## Crystals with the hcp structure: lattice parameter c and mean nearest-neighbour distance

Below are the lattice parameter c and mean nearest-neighbour distance of 16 crystals with the hcp structure, as calculated using PBE in CP2K 2026.2.

| crystal | c (Å) | mean nearest-neighbour distance (Å) |
|---|---|---|
| Co | 4.0474 | 2.4847 |
| Ru | 4.3071 | 2.6680 |
| Ir | 4.4432 | 2.7286 |
| Re | 4.4725 | 2.7483 |
| Pd | 4.6359 | 2.7820 |
| Ti | 4.6558 | 2.8805 |
| Al | 4.7056 | 2.8523 |
| Pt | 4.7496 | 2.7686 |
| Ag | 4.8001 | 2.9309 |
| W | 4.9451 | 2.7712 |
| Hf | 5.0750 | 3.1416 |
| Ta | 5.1287 | 2.9001 |
| Zr | 5.1947 | 3.1996 |
| Mg | 5.2751 | 3.2145 |
| Sb | 5.3442 | 3.3365 |
| Bi | 5.8922 | 3.5404 |

The data suggest that the mean nearest-neighbour distance is generally larger for crystals with a larger lattice parameter c. This does not hold for every pair. W has the larger lattice parameter c (4.9451 Å against 4.6558 Å for Ti), yet its mean nearest-neighbour distance is smaller: 2.7712 Å against 2.8805 Å. Bi shows the largest lattice parameter c in the table, at 5.8922 Å, whilst Co shows the smallest, at 4.0474 Å.